# Results table: mean nearest-neighbour distance and energy above the bulk of single layers

Below are 17 single layers with their mean nearest-neighbour distance and energy above the bulk, as calculated using UPET with PET-OMat-S+D3(BJ).

| crystal | mean nearest-neighbour distance (Å) | energy above the bulk (J/m²) |
|---|---|---|
| CrMoSO5 | 1.7173 | 0.257 |
| Al2Cu2Bi2S3Cl8 | 2.2334 | 0.235 |
| ZrTiS6 | 2.2944 | 0.412 |
| GaS | 2.3453 | 0.292 |
| BaSnF4 | 2.3508 | 0.291 |
| Zr2Se3S3 | 2.4192 | 0.386 |
| Mo3TeSeS4 | 2.4451 | 0.521 |
| HfPt2Se5S | 2.5105 | 0.494 |
| SbSe2 | 2.5267 | 0.480 |
| ZrCl2 | 2.5994 | 0.312 |
| YCl3 | 2.6452 | 0.151 |
| Sn3Se4S2 | 2.6533 | 0.344 |
| HfSn2Se5S | 2.6630 | 0.349 |
| YInSe2S | 2.7071 | 0.350 |
| InTeI | 2.8969 | 0.256 |
| Bi5SbTe8Se | 3.0523 | 0.401 |
| Bi3SbTe6 | 3.0530 | 0.398 |

The largest mean nearest-neighbour distance in the table belongs to Bi3SbTe6 (3.0530 Å), the smallest to CrMoSO5 (1.7173 Å). There is no evident trend linking energy above the bulk to mean nearest-neighbour distance in the data below. Similar mean nearest-neighbour distance does not guarantee similar energy above the bulk: YCl3 (2.6452 Å, 0.151 J/m²) and HfSn2Se5S (2.6630 Å, 0.349 J/m²) are a case in point.